**Computed Young's modulus, elastic constant C12 and density for a set of crystals of three elements**

The table below lists the Young's modulus, elastic constant C12 and density of 10 crystals of three elements, calculated with SevenNet-0 in SevenNet. The mean atomic mass is determined by the formula of each crystal and is therefore independent of the calculations.

```
crystal            Young's modulus (GPa)  C12 (GPa)  mean atomic mass (u)  density (g/cm³)
Ni3PtSi2 (P-3m1)                   43.50      271.3                 71.22             9.91
ZnCd3S4 (P-43m)                    47.73       49.5                 66.36             4.47
HfWN2 (P-6)                       140.82      208.7                 97.59            14.06
Fe2CoNi (R-3m)                    137.19      127.5                 57.33             8.43
MnAl2Ir (P4/mmm)                  171.08      115.6                 75.28             9.28
Nb2Fe3Mo (R-3m)                   157.34      146.0                 74.88             8.74
Cd3BN3 (P4/mmm)                    73.46       67.9                 55.72             6.64
Zr2SnC (P6_3/mmc)                 117.04       86.1                 78.29             7.11
Zn2TeSe (P4/mmm)                   70.30       42.5                 84.33             6.45
CuAuSn2 (P-3m1)                    41.09       73.8                124.48             9.71
```

In the majority of cases, the crystals of higher density are also those of higher elastic constant C12. CuAuSn2 and Fe2CoNi go against this tendency. CuAuSn2 has the higher density of the two (9.71 g/cm³ against 8.43 g/cm³). Yet its elastic constant C12 is lower: 73.8 GPa against 127.5 GPa. With an elastic constant C12 of 271.3 GPa, Ni3PtSi2 stands at the top of the set. Zn2TeSe stands at the bottom, with 42.5 GPa.